### Degree of spin polarisation near the Fermi level and maximum atomic spin moment of crystals that contain platinum

For 16 crystals that contain platinum, the table gives the degree of spin polarisation near the Fermi level and maximum atomic spin moment as calculated with PBEsol in GPAW 26.7.0.

| crystal | degree of spin polarisation (%) | max. spin moment of an atom (μB) |
|---|---|---|
| Mn2PtMo (F-43m) | 12.02 | 3.0 |
| Mg2Co3Pt3C2 (P-4m2) | 15.05 | 1.1 |
| MnGaPt2 (Heusler) | 17.58 | 3.6 |
| FePt2 (I4/mmm) | 20.33 | 2.9 |
| Fe2Co3Pt (P-3m1) | 46.98 | 2.6 |
| Co4PdPt2Rh (P2/m) | 58.93 | 1.9 |
| Co5CuPt2 (P3m1) | 60.07 | 1.9 |
| Fe2Co3Pt (Cmmm) | 61.50 | 2.7 |
| FeNiPdPt (P2/m) | 61.87 | 2.9 |
| CeMg4Ag2Pt (R-3m) | 63.29 | 0.8 |
| Co5Pt (P2/m) | 65.68 | 1.7 |
| Al2Co2CuPt (P-4m2) | 65.92 | 1.4 |
| Co2NiPt (I4/mmm) | 68.40 | 1.8 |
| Ni3Pt (Cmmm) | 68.48 | 0.8 |
| NiPt (P-3m1) | 72.25 | 0.8 |
| VPtSi (half-Heusler) | 95.42 | 1.0 |

In most cases, a crystal with a higher degree of spin polarisation near the Fermi level has a smaller maximum atomic spin moment. FeNiPdPt goes against this tendency. Its degree of spin polarisation near the Fermi level is higher than that of Mg2Co3Pt3C2 (61.87 % against 15.05 %), yet its maximum atomic spin moment, 2.9 μB, is larger than the 1.1 μB of Mg2Co3Pt3C2. For the 4 crystals that contain iron, the maximum atomic spin moment averages 2.8 μB. The other crystals average 1.6 μB.